### Films that contain oxygen: band gap, surface energy and ionisation energy

GPAW calculations with PBEsol provided the band gap, surface energy and ionisation energy of the 16 films that contain oxygen in the table.

\begin{tabular}{lrrrrr}
\hline
crystal & crystal structure & film & band gap (eV) & surface energy (J/m²) & ionisation energy (eV) \\
\hline
SiO2(010) & Pna2\_1 & 14.1 Å & 3.862 & 1.995 & 8.039 \\
Y2Si2O7(110) & C2/m & 5.4 Å & 3.753 & 1.144 & 6.153 \\
Al2O3(10-11) & R-3c & 3.9 Å & 3.422 & 2.252 & 7.048 \\
TaBO4(110) & I4\_1/amd & 6.6 Å & 3.320 & 1.726 & 7.970 \\
TiO2(001) & P2\_1/c & 4.9 Å & 2.833 & 0.834 & 7.494 \\
Hf2In2O7(010) & C2/m & 13.5 Å & 2.631 & 0.891 & 7.032 \\
BaSrO4(100) & Pmn2\_1 & 10.1 Å & 2.426 & 0.456 & 3.404 \\
BaHfAg2O4(010) & C2/m & 8.5 Å & 1.865 & 0.530 & 4.468 \\
KTlO(010) & C2/m & 3.6 Å & 1.728 & 0.334 & 4.191 \\
YCuSO(11-20) & R3m & 5.7 Å & 1.452 & 0.964 & 3.889 \\
Bi2SeO2(100) & I4/mmm & 7.7 Å & 1.400 & 0.566 & 4.904 \\
ZnO(110) & zinc blende & 8.0 Å & 1.214 & 1.056 & 5.994 \\
HfGeO4(100) & Cmmm & 13.1 Å & 1.207 & 1.011 & 7.902 \\
LaBiO4(001) & C2/c & 10.3 Å & 0.663 & 0.963 & 5.807 \\
Ag2O(111) & Pn-3m & 8.1 Å & 0.571 & 0.598 & 5.130 \\
AgO(001) & I4\_1/a & 11.5 Å & 0.265 & 0.770 & 5.879 \\
\hline
\end{tabular}

Crystals with a higher ionisation energy generally have a higher surface energy as well. Contrary to this tendency, the surface energy of TiO2(001) (0.834 J/m²) is lower than that of ZnO(110) (1.056 J/m²), even though the ionisation energy of TiO2(001) (7.494 eV) is higher than that of ZnO(110) (5.994 eV). Although their ionisation energy is almost equal, 8.039 eV for SiO2(010) and 7.902 eV for HfGeO4(100), the two differ clearly in surface energy: 1.995 J/m² against 1.011 J/m². Of the crystals listed, Al2O3(10-11) has the highest surface energy (2.252 J/m²) and KTlO(010) the lowest (0.334 J/m²).